Calculations with r2SCAN+rVV10 in VASP provide the band gaps of the 16 crystals of three elements compiled below. The calculations used structures previously relaxed with PBE+D3(BJ). The mean atomic mass requires no calculation, since it is fixed by the chemical formula.

```
crystal	structure	mean atomic mass (u)	band gap (eV)
AlB7N8	Pmm2	13.42	2.62
ScB3N4	P-6m2	16.68	0.00
ZnPS3	C2/m	38.51	2.58
AlB5As6	P-62m	44.21	0.44
Ti2Se3S	P3m1	60.78	0.00
HfSn3S8	P2/m	65.92	0.39
Mo2TeS3	P2_1/m	69.28	0.48
HfSnS4	P-3m1	70.91	1.21
WSnS4	P2_1/m	71.80	0.00
HfSO	P-4m2	75.52	2.03
GaSbCl	P-3m1	75.64	0.00
Ga8TeSe7	P3m1	77.39	0.93
Hf5Se2S8	P-3m1	87.12	0.71
Bi2I3Br3	Cm	129.80	2.59
Bi5SbSe6	P3m1	136.71	0.00
SnPbI4	P2/m	138.92	2.16
```

With almost equal mean atomic mass, 136.71 u for Bi5SbSe6 and 138.92 u for SnPbI4, the two crystals still differ markedly in band gap, at 0.00 eV and 2.16 eV. No clear relation between mean atomic mass and band gap is apparent in this table.